**Results for films that contain titanium: work function and density of states near the Fermi level**

The following table contains the calculated work function and density of states near the Fermi level for 15 films that contain titanium. All values were obtained with r2SCAN in the unnamed code.

| crystal | crystal structure | film | work function (eV) | DOS within 0.2 eV of the Fermi level (states/eV per atom) |
|---|---|---|---|---|
| TiNbSi4(110) | F222 | 8.3 Å | 4.1 | 0.476 |
| TiVC2(110) | P4/mmm | 8.4 Å | 4.1 | 0.317 |
| ZrTiSi2(100) | – | 8 Å, Ti at the surface | 3.7 | 0.505 |
| TiNi4Si2Ge(100) | – | 9 Å, Ti at the surface | 3.7 | 0.421 |
| TiRuO4(010) | Cmmm | 13.2 Å | 6.0 | 0.325 |
| TiTaC2(110) | P4/mmm | 8.8 Å | 3.8 | 0.238 |
| TiTaSi4(010) | Amm2 | 3.5 Å | 4.7 | 0.733 |
| TiAl(110) | P4/mmm | 8.0 Å | 4.1 | 1.021 |
| TiSiGe(100) | C2/c | 8.5 Å | 4.3 | 0.413 |
| Ti2CN(11-20) | R-3m | 6.0 Å | 3.6 | 0.564 |
| TiS(10-10) | – | 8 Å, S at the surface | 3.9 | 0.961 |
| Ti2CoNi2Si4(11-20) | P3m1 | 5.8 Å | 4.4 | 0.543 |
| TiCu(100) | P4/nmm | 9.4 Å | 3.6 | 0.766 |
| TiH2(110) | fluorite | 4.7 Å | 3.2 | 0.516 |
| TiNbO4(010) | Cmmm | 6.8 Å | 4.0 | 0.677 |

Among these crystals, the density of states near the Fermi level reached its maximum of 1.021 states/eV per atom for TiAl(110) and its minimum of 0.238 states/eV per atom for TiTaC2(110). In this set of crystals, the density of states near the Fermi level varied without any apparent dependence on the work function. A mean density of states near the Fermi level of 0.373 states/eV per atom was found for the 3 crystals that contain carbon, against 0.613 states/eV per atom for the others.